For 16 point defects in crystals that contain phosphorus, the table reports the maximum gap near the Fermi level and outward shift of the neighbours as calculated with PBEsol in GPAW.

| crystal | crystal structure | defect | max. gap near the Fermi level (eV) | mean outward shift of neighbours (Å) |
|---|---|---|---|---|
| AlIn4As4P | Cm | As vacancy (site 4 of 4), cell of 29 atoms | 0.40 | −0.23 |
| Al3As2P | P3m1 | As-on-P antisite, cell of 24 atoms | 1.18 | 0.06 |
| AlIn2SbP2 | Imm2 | In-on-Al antisite, cell of 30 atoms | 0.33 | 0.14 |
| Cs2SiAsP | Ima2 | P-on-As antisite, cell of 30 atoms | 1.13 | −0.02 |
| AlInP2 | P-4m2 | P-on-Al antisite, cell of 32 atoms | 0.56 | 0.03 |
| BP | zinc blende | P-on-B antisite, cell of 32 atoms | 0.51 | 0.22 |
| Na6AsPSe8 | P-4 | Na vacancy (site 3 of 4), cell of 31 atoms | 0.62 | −0.01 |
| In2AsP | R3m | As vacancy, cell of 27 atoms | 0.84 | −0.26 |
| GaP | R-3m | Ga-on-P antisite, cell of 28 atoms | 0.36 | 0.08 |
| AlP | zinc blende | P-on-Al antisite, cell of 54 atoms | 0.62 | −0.04 |
| AlBP2 | P3m1 | B-on-Al antisite (site 1 of 3), cell of 48 atoms | 0.33 | −0.26 |
| Al6As5P | P3m1 | Al vacancy (site 6 of 6), cell of 47 atoms | 0.81 | −0.12 |
| PtP2 | Pa-3 | P vacancy, cell of 23 atoms | 0.44 | −0.02 |
| CaZn2P2 | P-3m1 | Ca-on-Zn antisite, cell of 30 atoms | 0.82 | 0.18 |
| BaSrPI | R3m | Sr-on-Ba antisite, cell of 28 atoms | 1.38 | −0.04 |
| Al2AsP | P3m1 | As vacancy, cell of 35 atoms | 0.90 | −0.17 |

The 7 crystals that contain arsenic have a mean outward shift of the neighbours of −0.11 Å, the others a mean of 0.03 Å. In these crystals, the maximum gap near the Fermi level does not follow the outward shift of the neighbours in any clear way.